The minimum direct gaps of 6 crystals of space group P3m1 that contain nitrogen are given below. These values come from calculations with PBE0@PBE in GPAW 26.7.0. All crystal structures had been optimized with LDA before the calculations. The mean atomic mass is not a calculated result. It follows directly from the chemical formula.

\begin{tabular}{lrr}
\hline
crystal & mean atomic mass (u) & minimum direct gap (eV) \\
\hline
GaIn2N3 & 56.9 & 1.732 \\
Ga2InN3 & 49.4 & 2.317 \\
Ga7InN8 & 44.7 & 2.759 \\
InAlN2 & 42.5 & 2.788 \\
AlGa2N3 & 34.7 & 4.501 \\
GaAlN2 & 31.2 & 5.062 \\
\hline
\end{tabular}

Sort the crystals by the mean atomic mass. The order is then exactly the reverse of the order by the minimum direct gap. Look at the column for the minimum direct gap. Its largest entry, 5.062 eV, is that of GaAlN2. Its smallest entry, 1.732 eV, is that of GaIn2N3.